The formation energy, density and mean nearest-neighbour distance in this table come from PET-MAD-S 1.6 calculations in UPET and cover 11 crystals of space group Cc. I took the mean atomic mass straight from the formula, not from the calculations.

| crystal | formation energy (eV/atom) | mean atomic mass (u) | density (g/cm³) | mean nearest-neighbour distance (Å) |
|---|---|---|---|---|
| PdPtSi2 | -0.62 | 89.4 | 9.957 | 2.432 |
| Ge2SnC3 | 0.51 | 50.0 | 6.270 | 2.008 |
| ZnCd2Te3 | -0.58 | 112.2 | 5.681 | 2.711 |
| InAuS3 | -0.37 | 81.6 | 5.606 | 2.403 |
| Ga2Te3 | -0.42 | 104.4 | 5.443 | 2.607 |
| InHgAsS3 | -0.22 | 81.1 | 5.308 | 2.397 |
| GaIn2AsP2 | -0.40 | 72.7 | 4.910 | 2.448 |
| Cu2GeS3 | -0.44 | 49.3 | 4.479 | 2.246 |
| Be3Te2S | -0.67 | 52.4 | 4.447 | 2.231 |
| Li2GeSe3 | -0.91 | 53.9 | 3.763 | 2.395 |
| Li2GeS3 | -1.06 | 30.4 | 2.486 | 2.262 |

Mean nearest-neighbour distance ranges from 2.008 Å for Ge2SnC3 up to 2.711 Å for ZnCd2Te3. Where the mean atomic mass is higher, the mean nearest-neighbour distance is usually larger too. One case against the trend: for Ge2SnC3 the mean atomic mass is 50.0 u and the mean nearest-neighbour distance is 2.008 Å, for Li2GeS3 the mean atomic mass is 30.4 u and the mean nearest-neighbour distance is 2.262 Å. The higher mean atomic mass here comes with the smaller mean nearest-neighbour distance.